Table of ionisation energy and minimum direct gap for sheets that contain tellurium

This table covers 11 sheets that contain tellurium. For each crystal it gives the ionisation energy and minimum direct gap. The values come from calculations with HSE06@PBE, run in GPAW 26.7.0. The structures used here were not relaxed with the same method. Their relaxation had been done with rev-vdW-DF2.

| crystal | form | ionisation energy (eV) | minimum direct gap (eV) |
|---|---|---|---|
| WTeSe | 4 layers | 4.3 | 1.9 |
| Ge2TeSe | single layer | 4.4 | 1.0 |
| Ge4TeSe3 | 2 layers | 4.4 | 1.0 |
| GeSnTe2 | single layer | 4.6 | 1.1 |
| WTe2 | parallel, Te over Te | 4.7 | 1.5 |
| SnSb2Te4 | parallel, Te over Sb | 4.7 | 0.6 |
| Sn2BiSb3Te8 | 2 layers | 4.8 | 0.6 |
| MoTe2 | turned 180°, Te over Mo | 4.9 | 1.6 |
| GeSnBi4Te8 | single layer | 5.1 | 1.3 |
| GeBi2Te4 | parallel, Te over Te | 5.3 | 1.4 |
| CdPTe3 | 2 layers | 5.4 | 1.3 |

No clear link between the ionisation energy and the minimum direct gap appears in this table.